Point defects in crystals that contain aluminium: change in volume per atom and maximum atomic spin moment

Scope: 8 point defects in crystals that contain aluminium. Quantities: change in volume per atom and maximum atomic spin moment. All were calculated with PBEsol in VASP 6.6.1.

| crystal | crystal structure | defect | change in volume (%) | max. spin moment of an atom (μB) |
|---|---|---|---|---|
| Al2RuBiO6 | R3 | 12.5% Mn | 0.27 | 2.7 |
| Al3Rh | Cu3Au type | Mn-doped, cell of 32 atoms | -0.27 | 1.6 |
| ScAl3O6 | R3 | 8.33% N | 1.22 | 0.5 |
| Rb2KAlF6 | Fm-3m | Hg-doped, cell of 40 atoms | 0.68 | 0.5 |
| YAl3N4 | Cm | 12.5% C | 1.38 | 0.3 |
| LaYAl2O6 | R32 | Hg-doped, cell of 40 atoms | 5.04 | 0.2 |
| AlPO4 | C222_1 | Zn-doped, cell of 24 atoms | 0.78 | 0.1 |
| ScAl2InS6 | R3 | Hg-doped, cell of 40 atoms | 1.77 | 0.1 |

Sorting by maximum atomic spin moment roughly reverses the order by change in volume per atom. A larger maximum atomic spin moment mostly means a smaller change in volume per atom. Compare YAl3N4 with 12.5% C and Zn-doped AlPO4. Maximum atomic spin moment: 0.3 μB and 0.1 μB. Change in volume per atom: 1.38 % and 0.78 %. So YAl3N4 with 12.5% C has the larger maximum atomic spin moment but the larger change in volume per atom.